This memo covers 8 antimony-doped crystals. Their change in volume per atom, distance to the site's neighbours and substitution energy come from MACE-MPA-0+D3(BJ) calculations run in MACE 0.3.16 and are given in the table that follows.

| crystal | crystal structure | defect | change in volume (%) | mean distance to neighbours (Å) | substitution energy (eV) |
|---|---|---|---|---|---|
| Ga4Te3Se | P-3m1 | Sb-doped, cell of 48 atoms | 0.14 | 2.613 | 0.8 |
| MoTeS | P6_3mc | Sb-doped, cell of 24 atoms | 3.07 | 2.821 | 3.0 |
| W2Mo2SeS7 | Cm | Sb-doped, cell of 24 atoms | 2.81 | 2.568 | 4.7 |
| Mo4Se3S5 | P3m1 | Sb-doped, cell of 36 atoms | 1.15 | 2.739 | 2.1 |
| PbTiO3 | P4mm | Sb-doped, cell of 40 atoms | 0.01 | 2.538 | 0.7 |
| Cd3TeSeS | Cm | Sb-doped, cell of 24 atoms | −0.27 | 2.752 | 1.2 |
| SnS2 | CdI2 type | Sb-doped, −2.4% biaxial strain in the (0001) plane, cell of 27 atoms | 0.30 | 2.563 | 0.9 |
| Ga2In2TeSe3 | P3m1 | Sb-doped, cell of 32 atoms | 0.45 | 2.773 | 1.5 |

The substitution energy spans a range from 0.7 eV for Sb-doped PbTiO3 up to 4.7 eV for Sb-doped W2Mo2SeS7. In most rows, a higher substitution energy is paired with a larger change in volume per atom. Treat this as a tendency, not a rule. Sb-doped Cd3TeSeS and Sb-doped Ga4Te3Se go against this tendency. The substitution energy of Sb-doped Cd3TeSeS (1.2 eV) is higher than that of Sb-doped Ga4Te3Se (0.8 eV), yet its change in volume per atom (−0.27 %) is smaller than the change in volume per atom of Sb-doped Ga4Te3Se (0.14 %). Averaged over the 3 crystals that contain molybdenum, the substitution energy is 3.3 eV, compared with 1.0 eV for the remaining crystals.

Each defect is taken as neutral, and its energy is given for exchange of atoms with the pure elements.